### Point defects in crystals that contain antimony: distance to the site's neighbours and change in volume per atom

The distance to the site's neighbours and change in volume per atom of 7 point defects in crystals that contain antimony are shown below. They were computed with MACE at the MACE-MPA-0 level.

| crystal | crystal structure | defect | mean distance to neighbours (Å) | change in volume (%) |
|---|---|---|---|---|
| Al3Ga3SbAs5 | P3m1 | 16.7% Ge | 2.6374 | 0.9 |
| Tl3SbTe3 | R3m | 8.33% Zn | 3.9095 | 1.3 |
| InSb | I-4m2 | 6.25% Sn, −0.8% biaxial strain in the (001) plane | 3.0969 | 0.2 |
| B3Sb2P | P3m1 | S-doped, +1% biaxial strain in the (0001) plane, cell of 24 atoms | 2.0955 | -2.5 |
| In4Sb3N | P-4m2 | 12.5% Cd | 2.4730 | 0.0 |
| Sn2SbCl | R-3m | Br-doped, cell of 28 atoms | 3.2452 | 1.2 |
| In3Sb2As | Imm2 | 16.7% Zn | 2.6153 | -4.0 |

The table shows a tendency. The larger the change in volume per atom, the larger the distance to the site's neighbours, in most cases. Al3Ga3SbAs5 with 16.7% Ge and InSb with 6.25% Sn are an exception. Al3Ga3SbAs5 with 16.7% Ge has the larger change in volume per atom (0.9 % against 0.2 %). Yet its distance to the site's neighbours is smaller, at 2.6374 Å against 3.0969 Å. Of the crystals in the table, Tl3SbTe3 with 8.33% Zn has the largest change in volume per atom, at 1.3 %. In3Sb2As with 16.7% Zn has the smallest, at -4.0 %.